Maximum gap near the Fermi level and maximum shift of a host atom of point defects in crystals that contain tellurium

Listed below are 10 point defects in crystals that contain tellurium together with their maximum gap near the Fermi level and maximum shift of a host atom. All values were obtained from PBEsol calculations performed in VASP.

```
crystal	crystal structure	defect	max. gap near the Fermi level (eV)	max. shift of a host atom (Å)
HgCdTe2	P-4m2	Hg interstitial, cell of 33 atoms	0.217	0.2
Zn3Cd2HgTe6	P3m1	Cd vacancy (site 2 of 2), cell of 35 atoms	0.296	0.4
MgCd2Hg3Te6	P3m1	Te vacancy (next to 3 Hg and 1 Mg), cell of 35 atoms	0.363	1.6
LiSbTe2	P-3m1	Te vacancy, cell of 35 atoms	0.540	0.3
PbTe	I4/mmm	Pb vacancy, +1% biaxial strain in the (001) plane, cell of 31 atoms	0.626	0.0
InTe	–	Te vacancy, sheet, cell of 35 atoms	0.665	0.5
Y2TeO2	I4/mmm	O vacancy, cell of 24 atoms	0.719	0.0
ZnCdTe2	P3m1	Zn vacancy, cell of 35 atoms	0.857	0.4
ZnTe	wurtzite	Te interstitial, cell of 37 atoms	0.876	1.5
Mg2ZnCdTe4	Cm	Mg-on-Cd antisite, cell of 32 atoms	1.410	0.0
```

Of the crystals listed, the Mg-on-Cd antisite in Mg2ZnCdTe4 has the largest maximum gap near the Fermi level (1.410 eV) and the Hg interstitial in HgCdTe2 the smallest (0.217 eV). These data do not suggest a clear dependence of the maximum shift of a host atom on the maximum gap near the Fermi level. Of the crystals listed, 3 contain mercury. Their mean maximum gap near the Fermi level is 0.292 eV, against 0.813 eV for the remainder.